# Calculated values for crystals that contain copper: band gaps

Collected below are the band gaps of 10 crystals that contain copper, obtained from G0W0@LDA calculations carried out with ABINIT 10.8.3. Before these calculations, all structures were relaxed with PBEsol. Strictly speaking, the mean atomic mass is not an outcome of the calculations but a consequence of the composition given by the formula.

| crystal | band gap (eV) | mean atomic mass (u) |
|---|---|---|
| LiCuO2 (C2/m) | 1.7 | 25.62 |
| NaTiCuN2 (P-4m2) | 1.7 | 32.48 |
| Cu3AgO2 (R-3m) | 1.4 | 55.08 |
| KTiCuN2 (P-4m2) | 1.6 | 35.70 |
| Cu2Se (Pn-3m) | 2.6 | 68.69 |
| CuH (wurtzite) | 1.0 | 32.28 |
| RbTiCuN2 (P-4m2) | 1.4 | 44.98 |
| LiCu3O2 (R-3m) | 2.2 | 38.26 |
| NaCu3O2 (R-3m) | 2.5 | 40.94 |
| Li2CuSb (F-43m) | 0.8 | 49.80 |

Of the crystals listed, Cu2Se has the largest band gap, at 2.6 eV, and Li2CuSb the smallest, at 0.8 eV. Ordering the crystals by mean atomic mass does not bring any clear order into their values of band gap.